Listed here are 16 crystals of space group R-3m that contain oxygen together with their volume per atom and density, as calculated in VASP at the PBE level. The mean atomic mass given for each crystal follows from its formula alone.

\begin{tabular}{lrrr}
\hline
crystal & mean atomic mass (u) & volume per atom (Å³) & density (g/cm³) \\
\hline
La3O2 & 90 & 37.0 & 4.0 \\
Mg3Zn2O & 37 & 15.9 & 3.8 \\
Al3O2 & 23 & 14.3 & 2.6 \\
Te3O2 & 83 & 23.5 & 5.9 \\
ZnGeO2 & 43 & 13.2 & 5.4 \\
Zn2O & 49 & 13.5 & 6.0 \\
Ca2AlO & 31 & 20.5 & 2.5 \\
LiNbO3 & 30 & 12.2 & 4.0 \\
Bi2Te2O & 138 & 27.7 & 8.3 \\
Al3O4 & 21 & 11.0 & 3.1 \\
Cd3O4 & 57 & 13.7 & 7.0 \\
Tb2GeO & 102 & 19.2 & 8.8 \\
Te3O7 & 49 & 24.8 & 3.3 \\
Zn2BeO3 & 31 & 10.0 & 5.2 \\
Se2O & 58 & 16.4 & 5.9 \\
Mg2Zn3O & 43 & 17.2 & 4.2 \\
\hline
\end{tabular}

Tb2GeO has the highest density in the table, at 8.8 g/cm³, while Ca2AlO has the lowest, at 2.5 g/cm³. As a rule, though not always, a higher mean atomic mass comes with a higher density.

Te3O7 and Zn2BeO3 run against this trend. The mean atomic mass of Te3O7 is higher (49 u versus 31 u), while its density is lower (3.3 g/cm³ versus 5.2 g/cm³). The volume per atom of Te3O7 is 24.8 Å³, compared with 10.0 Å³ for Zn2BeO3. Since density is mean atomic mass divided by volume per atom, this is why Te3O7 is the less dense crystal even though its atoms are heavier. Among the 3 crystals that contain aluminium, the density averages 2.7 g/cm³. Among the remaining crystals it averages 5.5 g/cm³.